Calculated values (PBE+D3(BJ), Quantum ESPRESSO 7.5) of the density of states near the Fermi level and mean nearest-neighbour distance for 10 crystals that contain phosphorus follow. The formula alone determines the mean atomic mass given in the table.

| crystal | structure | DOS within 0.2 eV of the Fermi level (states/eV per atom) | mean atomic mass (u) | mean nearest-neighbour distance (Å) |
|---|---|---|---|---|
| AlB3PN3 | P3m1 | 0.10 | 16.55 | 1.675 |
| InPN2 | P3m1 | 0.22 | 43.45 | 1.813 |
| GaB3P2N2 | P3m1 | 0.18 | 24.01 | 1.847 |
| Ga2B2PN3 | P3m1 | 0.23 | 29.26 | 1.886 |
| Ga2PN | P-6m2 | 0.05 | 46.11 | 2.111 |
| Al2PN | R-3m | 0.20 | 24.74 | 2.211 |
| Ge2P2Te | P-3m1 | 0.42 | 66.96 | 2.438 |
| Al2AsP | R-3m | 0.31 | 39.96 | 2.537 |
| Hg6SbP | P-6m2 | 0.47 | 169.53 | 3.041 |
| Hg6BiP | P-6m2 | 0.48 | 180.44 | 3.065 |

The highest density of states near the Fermi level in the table belongs to Hg6BiP (0.48 states/eV per atom), the lowest to Ga2PN (0.05 states/eV per atom). Mean nearest-neighbour distance and density of states near the Fermi level tend to rise together in this table. An exception: Ga2PN, with mean nearest-neighbour distance 2.111 Å, has a density of states near the Fermi level of 0.05 states/eV per atom, while InPN2, with mean nearest-neighbour distance 1.813 Å, has 0.22 states/eV per atom. So Ga2PN has the larger mean nearest-neighbour distance, but its density of states near the Fermi level is lower. Averaged over the 6 crystals that contain nitrogen, the density of states near the Fermi level is 0.16 states/eV per atom. For the remaining crystals it is 0.42 states/eV per atom.